Calculated defect formation energy and maximum shift of a host atom of nitrogen interstitials

I calculated the defect formation energy and maximum shift of a host atom of 12 nitrogen interstitials with PET-MAD-S 1.6 in UPET 0.3.1 and list the results in the table below.

```
crystal    crystal structure                            defect  defect formation energy (eV)  max. shift of a host atom (Å)
SrCa3Pb12              Im-3m  N interstitial, cell of 33 atoms                           2.8                          0.059
Pd                       hcp  N interstitial, cell of 37 atoms                           0.8                          0.067
WSi2                  I4/mmm  N interstitial, cell of 28 atoms                           3.0                          0.187
Zr3CN2                  C2/m  N interstitial, cell of 25 atoms                           2.2                          0.192
HfBe2                 P6/mmm  N interstitial, cell of 37 atoms                          -1.9                          0.198
BaRh2As2              I4/mmm  N interstitial, cell of 26 atoms                           1.8                          0.202
Ta8W                  I4/mmm  N interstitial, cell of 28 atoms                          -2.9                          0.374
SrPd2            cubic Laves  N interstitial, cell of 25 atoms                           1.2                          0.404
LiIn               CsCl type  N interstitial, cell of 33 atoms                           0.6                          0.409
ScAlN2                  R-3m  N interstitial, cell of 33 atoms                           3.4                          0.634
NbN                  WC type  N interstitial, cell of 37 atoms                           4.0                          0.671
In4Te3                  R-3m  N interstitial, cell of 29 atoms                           0.9                          0.879
```

The defect formation energy ranges from -2.9 eV for the N interstitial in Ta8W to 4.0 eV for the N interstitial in NbN. In these data, knowing the maximum shift of a host atom of a crystal says little about its defect formation energy. The mean defect formation energy is 3.2 eV for the 3 crystals that contain nitrogen and 0.7 eV for those that do not.